**Volume per atom, effective electron mass and effective hole mass across a set of crystals that contain lithium**

For this report, 8 crystals that contain lithium were studied. Their volume per atom, effective electron mass and effective hole mass, as calculated with PBE in GPAW, are shown in the table. Unlike the other columns, the mean atomic mass was not calculated in the runs but simply worked out from the formula.

```
crystal,structure,volume per atom (Å³),electron mass (mₑ),mean atomic mass (u),hole mass (mₑ)
Li2HgI4,I-4,38.75,0.47,103.15,0.794
Li3AgCl4,Pm-3m,19.15,0.34,33.81,0.593
Li6AsP,P-6m2,15.52,0.29,18.44,0.519
Na2LiGa3Se3S3,P31c,20.03,0.43,49.60,0.471
Li3As,P6_3/mmc,16.26,0.29,23.94,0.478
LiAlS2,I-42d,20.25,0.44,24.51,0.706
Li2GeSe3,Cc,24.44,0.38,53.90,0.575
LiTl2Bi3Se6,C2/m,28.86,0.17,126.37,0.306
```

When the crystals are compared, those with a higher mean atomic mass usually also show a larger volume per atom, though there may be exceptions. Li3AgCl4 departs from this tendency: its mean atomic mass is higher than that of LiAlS2 (33.81 u against 24.51 u), yet its volume per atom is smaller (19.15 Å³ against 20.25 Å³). Of the crystals in the table, Li2HgI4 has the largest volume per atom, at 38.75 Å³, and Li6AsP has the smallest volume per atom, at 15.52 Å³.